Values of ionisation energy, electron affinity and band gap were computed with PBEsol0 in the unnamed plane-wave code for 9 films that contain oxygen. They are listed below. Before the calculations, the structures were relaxed using PBE.

```json
[
  {"crystal": "Sn3PbO8(010)", "crystal structure": "Cmmm", "film": "6.9 Å", "ionisation energy (eV)": 9.21, "electron affinity (eV)": 6.918, "band gap (eV)": 2.288},
  {"crystal": "HfTiO4(001)", "crystal structure": "P2/c", "film": "5.1 Å", "ionisation energy (eV)": 8.29, "electron affinity (eV)": 3.088, "band gap (eV)": 5.199},
  {"crystal": "ScAl2InO6(001)", "crystal structure": "P2_1/c", "film": "5.1 Å", "ionisation energy (eV)": 8.03, "electron affinity (eV)": 3.583, "band gap (eV)": 4.450},
  {"crystal": "ZrSO(100)", "crystal structure": "P4/nmm", "film": "14.4 Å", "ionisation energy (eV)": 6.95, "electron affinity (eV)": 4.165, "band gap (eV)": 2.783},
  {"crystal": "La2O3(0001)", "crystal structure": "P-3m1", "film": "18.6 Å", "ionisation energy (eV)": 6.89, "electron affinity (eV)": 0.809, "band gap (eV)": 6.076},
  {"crystal": "Ba2ZnMoO6(110)", "crystal structure": "Fm-3m", "film": "11.6 Å", "ionisation energy (eV)": 6.83, "electron affinity (eV)": 2.911, "band gap (eV)": 3.914},
  {"crystal": "Rh2O3(0001)", "crystal structure": "R-3c", "film": "18.7 Å", "ionisation energy (eV)": 6.26, "electron affinity (eV)": 3.617, "band gap (eV)": 2.642},
  {"crystal": "In2MoO6(001)", "crystal structure": "P4_2/mnm", "film": "19.3 Å", "ionisation energy (eV)": 5.89, "electron affinity (eV)": 2.802, "band gap (eV)": 3.091},
  {"crystal": "Mg2ZnO3(001)", "crystal structure": "Immm", "film": "9.1 Å", "ionisation energy (eV)": 5.73, "electron affinity (eV)": 2.226, "band gap (eV)": 3.508}
]
```

With 6.076 eV, La2O3(0001) has the largest band gap in the table, while Sn3PbO8(010) has the smallest, 2.288 eV. Crystals with a larger electron affinity mostly have a smaller band gap. HfTiO4(001) has a larger electron affinity than Mg2ZnO3(001) (3.088 eV against 2.226 eV), but its band gap is larger (5.199 eV against 3.508 eV). The same kind of exception occurs for ScAl2InO6(001) and In2MoO6(001). Although ScAl2InO6(001) has the larger electron affinity of the two (3.583 eV against 2.802 eV), its band gap is larger: 4.450 eV against 3.091 eV. For ScAl2InO6(001) and Rh2O3(0001), the electron affinity is nearly the same (3.583 eV, 3.617 eV), whereas the band gap is 4.450 eV for ScAl2InO6(001) and 2.642 eV for Rh2O3(0001).